**Data on crystals of space group I4/mcm that contain palladium: lattice parameter a and density**

The following data cover 6 crystals of space group I4/mcm that contain palladium. Their lattice parameter a and density were calculated with MACE-MPA-0, using MACE. Unlike the other values, the mean atomic mass is fixed by the formula and was not calculated.

```
crystal  a (Å)  mean atomic mass (u)  density (g/cm³)
BaPdF4   6.298                  53.3             4.84
PdPbF4   6.010                  64.9             6.53
PdPb2    7.046                 173.6            11.86
Pd2B     5.386                  74.5            10.21
SrPdF4   5.923                  45.0             4.71
Co2Pd    5.667                  74.8             9.07
```

At 7.046 Å, the lattice parameter a of PdPb2 is the largest in the table. The lattice parameter a of Pd2B, at 5.386 Å, is the smallest. Within this set of crystals, the mean atomic mass cannot be read off from the lattice parameter a.